## Crystals of space group P6/mmm and their elastic constant C12, elastic constant C11, Young's modulus and elastic constant C13

The table below lists the elastic constant C12, elastic constant C11, Young's modulus and elastic constant C13 of 10 crystals of space group P6/mmm, calculated with PBEsol in VASP 6.6.1.

| crystal | C12 (GPa) | C11 (GPa) | Young's modulus (GPa) | C13 (GPa) |
|---|---|---|---|---|
| SrAl2 | 22.27 | 119.21 | 64.2 | 32 |
| MgTi3B8 | 71.88 | 613.22 | 528.1 | 80 |
| Sn | 63.85 | 91.51 | 61.5 | 12 |
| Zr | 78.62 | 175.34 | 119.1 | 51 |
| SrHg2 | 47.69 | 85.30 | 42.2 | 22 |
| LaPd5 | 120.40 | 217.99 | 144.7 | 108 |
| SrGa2Au3 | 63.51 | 112.84 | 79.2 | 80 |
| LiHgC12 | 115.84 | 667.01 | 168.5 | 0 |
| CdCu5 | 101.28 | 185.55 | 125.7 | 85 |
| Li2Zn | 16.98 | 64.93 | 49.4 | 9 |

As a rule, the higher the elastic constant C11, the higher the elastic constant C12, though not without exceptions. An exception is SrAl2: its elastic constant C11 is higher than that of Sn (119.21 GPa against 91.51 GPa), yet its elastic constant C12 is lower (22.27 GPa against 63.85 GPa). The elastic constant C12 ranges from 16.98 GPa for Li2Zn up to 120.40 GPa for LaPd5. The 3 crystals that contain strontium have a mean elastic constant C12 of 44.49 GPa, the others one of 81.26 GPa.